The following table gives the calculated minimum direct gaps of 6 crystals that contain germanium. The calculations were carried out with PBE+rVV10L in VASP. The geometries had been obtained in advance by relaxation with rev-vdW-DF2. Unlike the other quantities, the mean atomic mass follows from the formula and is not a calculated result.

```
crystal      structure  mean atomic mass (u)  minimum direct gap (eV)
Ge2Sn2TeSe3         Pm                  93.4                     0.51
Ge2TeS             R3m                  76.2                     0.58
GeSe              Pnma                  75.8                     0.87
ScGe2SbTe5        P3m1                 105.6                     0.42
Sc2Ge2Se5        P-3m1                  70.0                     0.74
GeBi2Te4          R-3m                 143.0                     0.49
```

At one end of the range lies GeSe, with a minimum direct gap of 0.87 eV, and at the other end lies ScGe2SbTe5, with a minimum direct gap of 0.42 eV. A tendency is seen for the mean atomic mass to decrease as the minimum direct gap increases: crystals with a larger minimum direct gap mostly show a lower mean atomic mass. The tendency does not hold for GeSe and Sc2Ge2Se5. Here GeSe has the larger minimum direct gap (0.87 eV, against 0.74 eV for Sc2Ge2Se5), but its mean atomic mass, 75.8 u, is higher than the 70.0 u found for Sc2Ge2Se5. When the 3 crystals that contain selenium are taken separately, their minimum direct gaps average 0.71 eV. The other crystals average 0.50 eV.